The table lists minimum direct gap and effective electron mass for 14 crystals that contain magnesium. All values were obtained from PBEsol calculations in VASP 6.6.1.

```
crystal             minimum direct gap (eV)  electron mass (mₑ)
Mg2Zn2OF6 (Pmmn)                        3.7                0.45
Mg6WSO12 (R-3)                          3.0                3.20
Mg5Cd3S8 (P-4)                          2.4                0.22
Ba2MgS3 (P-3m1)                         2.3                0.43
Mg5Te4Se (R3m)                          1.9                0.20
Mg5Zn3Se7S (R3m)                        1.6                0.15
MgCdSeS (Pmm2)                          1.6                0.16
Mg5HgTe5S (Cm)                          1.4                0.15
MgCd4S5 (I-4m2)                         1.3                0.15
Mg5TeSe2S2 (R3m)                        1.2                0.21
Mg2HgSe2S (I-4m2)                       1.0                0.13
MgZn8CdSe10 (P3m1)                      0.9                0.10
Mg4HgTe5 (R3m)                          0.8                0.09
Mg2HgTe2S (P3m1)                        0.6                0.09
```

The data show a tendency for minimum direct gap to be larger where effective electron mass is larger. An exception is Mg5TeSe2S2, whose effective electron mass of 0.21 mₑ exceeds that of Mg5Zn3Se7S (0.15 mₑ), yet whose minimum direct gap (1.2 eV) is smaller than that of Mg5Zn3Se7S (1.6 eV).